Here we look at 15 crystals of two elements. Their volume per atom, formation energy and shear modulus were calculated with PET-OMAD-S in UPET 0.3.1 and are given in the table.

```
crystal     structure  volume per atom (Å³)  formation energy (eV/atom)  shear modulus (GPa)
Si3Sb4         P6_3/m                 31.20                      0.3884                 9.73
In6Te7         P2_1/m                 29.96                     −0.2547                13.23
AlAs         P4_2/mnm                 24.00                     −0.3638                16.87
LaGa2          P6/mmm                 22.98                     −0.6419                39.58
Mg2Ge    antifluorite                 21.43                     −0.2871                35.31
GaAs        rock salt                 18.68                     −0.0476                24.22
SiGe        NiAs type                 17.59                      0.2733                27.41
NbMo        CsCl type                 16.29                     −0.1085                56.79
NbMo2            Fmmm                 15.98                     −0.0483                75.46
NbW6             C2/m                 15.93                     −0.0199               107.10
AgPt3      Cu3Au type                 15.25                      0.0291                64.84
LiZn3        P6_3/mmc                 13.49                     −0.1701                35.20
RhRu3            Cmcm                 13.33                      0.0177               176.84
CuIr          WC type                 12.96                      0.0996                96.60
Si3N4           Fd-3m                  8.30                     −1.1797               246.28
```

Si3N4 has the highest shear modulus here, 246.28 GPa, while Si3Sb4 has the lowest shear modulus, 9.73 GPa. Crystals with a higher shear modulus mostly have a smaller volume per atom.

LaGa2 and SiGe go against this. Although LaGa2 has the higher shear modulus of the two, 39.58 GPa against 27.41 GPa, its volume per atom is larger, 22.98 Å³ against 17.59 Å³. The tendency does not hold for NbMo and LiZn3 either. The shear modulus is higher for NbMo (56.79 GPa) than for LiZn3 (35.20 GPa), but the volume per atom of NbMo is larger, 16.29 Å³ as opposed to 13.49 Å³.